# Computed density, elastic constant C13 and minimum optical phonon frequency for crystals of space group R3

We calculated the density, elastic constant C13 and minimum optical phonon frequency of 11 crystals of space group R3 with CHGNet 0.3.0, using the chgnet package, and list them in the following table.

```
crystal	density (g/cm³)	C13 (GPa)	min. optical phonon at Γ (cm⁻¹)
Li2TiMoO6	3.8	28.15	142
Li2MoSnO6	4.6	11.40	83
ScFe3O6	4.7	98.69	134
Sc2FeRuO6	5.0	98.88	138
Ti2CdNiO6	5.4	80.48	97
Ti2FeRuO6	5.4	124.19	73
Sc2TiBiO6	5.8	97.88	93
ScMn2BiO6	6.2	80.04	103
ScFe2BiO6	6.3	67.64	83
Mn2InBiO6	7.0	65.29	91
ScFeBi2O6	7.6	50.69	78
```

Of all entries, Ti2FeRuO6 has the highest elastic constant C13, at 124.19 GPa, and Li2MoSnO6 the lowest elastic constant C13, at 11.40 GPa. Knowing the minimum optical phonon frequency of a crystal here says little about its elastic constant C13. These results do not establish that every crystal listed can be made. Some exist only as computed structures.